Below are volume per atom and formation energy for 15 crystals of space group Cmmm that contain ruthenium. The values come from PBE calculations run in SIESTA 5.4.2.

| crystal | volume per atom (Å³) | formation energy (eV/atom) |
|---|---|---|
| AgRu3 | 14.65 | 0.554 |
| Lu2Co3Ru3B4 | 11.99 | -0.466 |
| RuWO4 | 11.13 | -1.561 |
| BaSr2Ru3O9 | 12.78 | -1.882 |
| Lu2Co5RuB4 | 11.12 | -0.505 |
| Ni3RuSi8 | 13.99 | -0.340 |
| Al8Ni5Cu2Ru | 12.56 | -0.576 |
| Co2NiRu | 11.76 | 0.136 |
| NbRu | 16.04 | -0.073 |
| CoRu | 12.96 | 0.379 |
| Ir2RuWO8 | 11.07 | -1.290 |
| Co3RuSi8 | 13.56 | -0.374 |
| Lu2CoRu5B4 | 12.73 | -0.471 |
| VRuO4 | 10.23 | -1.817 |
| Zr2NbRuN4 | 11.41 | -1.110 |

The table shows a tendency: a larger volume per atom goes mostly with a higher formation energy. Against the trend, BaSr2Ru3O9 has a larger volume per atom than Lu2Co5RuB4, 12.78 Å³ against 11.12 Å³, and a formation energy that is lower, -1.882 eV/atom against -0.505 eV/atom. The volume per atom of BaSr2Ru3O9 (12.78 Å³) hardly differs from that of Lu2CoRu5B4 (12.73 Å³). Their formation energy, at -1.882 eV/atom and -0.471 eV/atom, differs a good deal. Mean formation energy: -1.637 eV/atom for the 4 crystals that contain oxygen, -0.259 eV/atom for the others.

Volumes from PBE tend to be slightly too large, which makes densities slightly too low.